Results for crystals of four elements: effective hole mass and density

The table below lists the effective hole mass and density of 13 crystals of four elements, as calculated with PBEsol in VASP.

```
crystal      structure  hole mass (mₑ)  density (g/cm³)
ZnCdGeO4          Imma             1.1              6.4
La8Te3Se3N4         Pm             0.8              6.3
MgAg2GeSe4         I-4             0.2              5.2
KLaTiO4           I4mm             2.0              5.1
Ba2ZrHfS6       P2_1/c             0.3              5.1
RbK3Hg2O4         Amm2             2.4              5.1
SrCaTi2O6         Pmm2             1.3              4.5
Ca2AlAgTe4       I-42m             2.3              4.2
TiSnP2N6          Imm2             0.9              3.9
Cs2Sn2BrCl5     I4/mmm             0.1              3.7
Al2Ga2AsP3        Amm2             0.2              3.6
RbKI2O8           R-3m             3.5              3.3
SrCaAsI           Pmm2             0.8              3.2
```

No clear relation between density and effective hole mass is apparent in this table. For MgAg2GeSe4 and RbK3Hg2O4, the density differs only slightly (5.2 g/cm³ against 5.1 g/cm³), whereas the effective hole mass differs markedly (0.2 mₑ against 2.4 mₑ). The highest density in the table belongs to ZnCdGeO4 (6.4 g/cm³). The lowest belongs to SrCaAsI (3.2 g/cm³).